For 16 crystals that contain zirconium, the mean nearest-neighbour distance and density listed here come from calculations with PBE, carried out in VASP. One column stands apart: the mean atomic mass is read off the formula, not obtained from the calculations. Volumes calculated with PBE tend to come out a little larger than measured, which makes the densities slightly too low.

```
crystal,mean atomic mass (u),mean nearest-neighbour distance (Å),density (g/cm³)
ZrHfSiGe (Pmm2),92.61,2.74,8.26
BaZrAl2Se6 (I-42m),75.63,2.66,5.26
SrZrAg2S4 (Cmm2),65.35,2.58,4.79
ZrTiSi2 (P2_1/m),48.82,2.55,4.93
ZrHfS3O (Immm),63.65,2.34,5.15
ZrHf2C3 (Cmcm),80.71,2.32,10.54
ZrIn2N3 (Immm),60.48,2.31,7.42
ZrHf2Pb3O9 (P4/mmm),80.92,2.25,9.30
ZrHfTiN3 (P-6m2),59.93,2.22,8.90
ZrHf2CrN4 (Pmm2),69.53,2.21,10.26
ZrVN2 (Pmm2),42.55,2.16,6.66
ZrHf3Al4N8 (P-3m1),52.92,2.14,8.40
Sr2ZrGeO6 (Fm-3m),43.51,2.12,5.64
ZrHf2TiO8 (I-42m),52.01,1.98,7.75
ZrTiNb2O8 (P-42m),37.74,1.98,5.83
Zr2Si2GeSnN8 (Pm),38.72,1.85,4.61
```

The mean nearest-neighbour distance spans a range from 1.85 Å for Zr2Si2GeSnN8 up to 2.74 Å for ZrHfSiGe. There is a general trend linking the two properties. Crystals whose mean atomic mass is higher mostly have a mean nearest-neighbour distance that is larger too. The trend does not always hold. ZrHf2CrN4 has a higher mean atomic mass than ZrTiSi2 (69.53 u against 48.82 u), yet its mean nearest-neighbour distance is smaller: 2.21 Å compared with 2.55 Å.